## Table of net spin moment per atom and density of states near the Fermi level for films with (110) faces that contain palladium

We calculated the net spin moment per atom and density of states near the Fermi level of 11 films with (110) faces that contain palladium with PBE, using SIESTA 5.4.2, and list them in the following table. The structures had been relaxed with PBEsol before these calculations.

| crystal | crystal structure | film | net moment per atom (μB) | DOS within 0.2 eV of the Fermi level (states/eV per atom) |
|---|---|---|---|---|
| Ni3Pd(110) | – | 8 Å, Pd at the surface | 0.61 | 1.701 |
| NiPd(110) | – | 8 Å, Ni at the surface | 0.56 | 1.637 |
| CoNiPd2(110) | – | 8 Å, Co at the surface | 0.87 | 1.622 |
| CoNi2Pd2(110) | I4mm | 7.4 Å | 0.81 | 1.440 |
| NiCuPd2(110) | – | 8 Å, Cu at the surface | 0.31 | 1.383 |
| NiAuPd2(110) | – | 8 Å, Au at the surface | 0.31 | 1.347 |
| Co3Pd2(110) | I4/mmm | 3.7 Å | 1.29 | 1.235 |
| MnCrNiPd(110) | – | 8 Å, Cr at the surface | 2.10 | 1.071 |
| MnCoNiPd(110) | Pmm2 | 8.5 Å | 1.63 | 0.900 |
| Fe2CoPd(110) | P4/mmm | 5.7 Å | 1.99 | 0.641 |
| Mn2NiPd(110) | – | 8 Å, Mn at the surface | 2.19 | 0.545 |

A larger net spin moment per atom mostly goes with a lower density of states near the Fermi level, though not in every case. Exceptions exist. One is CoNiPd2(110), whose net spin moment per atom of 0.87 μB is larger than the 0.31 μB of NiAuPd2(110), while its density of states near the Fermi level of 1.622 states/eV per atom is higher than the 1.347 states/eV per atom of NiAuPd2(110). For the 3 crystals that contain manganese, the mean net spin moment per atom comes to 1.97 μB. The other crystals average 0.84 μB.